**Table of band gap and volume per atom for crystals that contain oxygen**

Listed below are 7 crystals that contain oxygen with their band gap and volume per atom, as obtained from PBEsol calculations in VASP 6.6.1.

```
crystal	structure	band gap (eV)	volume per atom (Å³)
Na3LiB4O8	P1	4.40	12.2
Li2TaNbO6	I4mm	1.90	12.3
Ba2CaTi4PbO12	I4mm	1.75	12.3
ScBiO3	P-3m1	1.71	13.1
HfSnPb4Sb2O13	Cm	1.40	14.3
ZrTiSn2O6	P4/mmm	1.11	13.0
Mg2Mn3O8	C2/m	0.71	10.0
```

No clear relation between band gap and volume per atom is seen in this table. Across the table, the volume per atom ranges from 10.0 Å³ for Mg2Mn3O8 to 14.3 Å³ for HfSnPb4Sb2O13.